Point defects in crystals that contain molybdenum and their change in volume per atom and distance to the site's neighbours

The change in volume per atom and distance to the site's neighbours of 13 point defects in crystals that contain molybdenum are given below. Each value is a calculated result. The calculations used r2SCAN+rVV10 in the unnamed code.

```
crystal     crystal structure                                                                defect  change in volume (%)  mean distance to neighbours (Å)
PtMo3                   Pm-3n                                            Ni-doped, cell of 32 atoms                -0.872                             2.72
VMoN2                P6_3/mmc                                             W-doped, cell of 32 atoms                 1.139                             2.08
MoP                   WC type                                            Fe-doped, cell of 36 atoms                -0.533                             2.41
Al8NiCuMo2             P4/mmm                                            Si-doped, cell of 24 atoms                -0.893                             2.77
MoO3                     Pnma                                                              12.5% Fe                -1.426                             1.77
Mo3Te4                    R-3                                            Bi-doped, cell of 28 atoms                 3.249                             3.12
TaMoSe4                 P-6m2                                             P-doped, cell of 24 atoms                -0.697                             2.40
MoTe2                P6_3/mmc                                            Ag-doped, cell of 24 atoms                 2.557                             2.92
MoTeS                     R3m                                                                25% As                -0.525                             2.52
WMo3Te7Se                P3m1                                                              4.76% Sb                -0.534                             2.77
Al5Mo                  P6_322                                                              12.5% Mn                -0.852                             2.73
MoS2                 P6_3/mmc  W-doped, +0.75% biaxial strain in the (0001) plane, cell of 24 atoms                 0.059                             2.40
Mo4Se3S5                 P3m1                                                                20% As                -0.036                             2.57
```

There is no clear trend of the distance to the site's neighbours with the change in volume per atom in this table. Of all crystals here, Bi-doped Mo3Te4 has the largest change in volume per atom. Its value is 3.249 %. The smallest change in volume per atom is that of MoO3 with 12.5% Fe, at -1.426 %. Consider the 4 crystals that contain tellurium. On average their change in volume per atom is 1.187 %. The other crystals average -0.457 %.